This entry holds the elastic constant C12 and volume per atom of 7 crystals that contain oxygen, as calculated with MACE-MPA-0 in MACE. The mean atomic mass needs no calculation, since it follows from the formula of each crystal.

```
crystal	structure	mean atomic mass (u)	C12 (GPa)	volume per atom (Å³)
Ti2MnZnO6	R3	31.20	151	11.068
Lu2ScAlO6	P4/mmm	51.79	141	11.247
AgGeBO4	I-4	36.47	77	12.462
NbGaPb2O6	P4/mmm	67.30	104	13.212
Cd2AgH3O	P4/mmm	50.24	67	13.317
Sr2ZrTiO6	P4/mmm	41.03	112	13.493
KLiBi2O6	R3	56.00	43	14.367
```

The highest elastic constant C12 in the table belongs to Ti2MnZnO6 (151 GPa), the lowest to KLiBi2O6 (43 GPa). Crystals with a higher elastic constant C12 tend to have a smaller volume per atom, though not in every case. The tendency does not hold for Sr2ZrTiO6 and AgGeBO4. Although Sr2ZrTiO6 has the higher elastic constant C12, 112 GPa compared with 77 GPa, its volume per atom of 13.493 Å³ is larger than the 12.462 Å³ of AgGeBO4.